**Comparing density of states near the Fermi level and substitution energy across vanadium-doped crystals**

The table lists the density of states near the Fermi level and substitution energy of 10 vanadium-doped crystals. We calculate all values with PBE in SIESTA.

| crystal | crystal structure | defect | DOS within 0.4 eV of the Fermi level (states/eV per atom) | substitution energy (eV) |
|---|---|---|---|---|
| TiW7 | P2/m | V-doped, cell of 32 atoms | 0.480 | 0.06 |
| ZrP2 | Pnma | V-doped, cell of 24 atoms | 0.287 | 2.38 |
| TaNbP2 | P-6m2 | V-doped, cell of 36 atoms | 0.269 | 0.51 |
| HfTi3 | P4/mmm | V-doped, cell of 32 atoms | 1.630 | 0.32 |
| ZrTi2H3 | Ama2 | V-doped, cell of 24 atoms | 0.683 | 0.64 |
| TaNb3N4 | P-6m2 | V-doped, cell of 32 atoms | 0.120 | 0.32 |
| Ti5C2N3 | C2/m | V-doped, cell of 30 atoms | 0.343 | 1.07 |
| TiCrO4 | Cmmm | V-doped, cell of 24 atoms | 0.299 | 1.58 |
| Hf5Si3N | P6_3/mcm | V-doped, cell of 36 atoms | 0.362 | 0.00 |
| TaNb3Al12 | Pmmm | V-doped, cell of 32 atoms | 0.185 | 0.57 |

The density of states near the Fermi level ranges from 0.120 states/eV per atom for V-doped TaNb3N4 up to 1.630 states/eV per atom for V-doped HfTi3. The density of states near the Fermi level does not follow the substitution energy in any clear way here.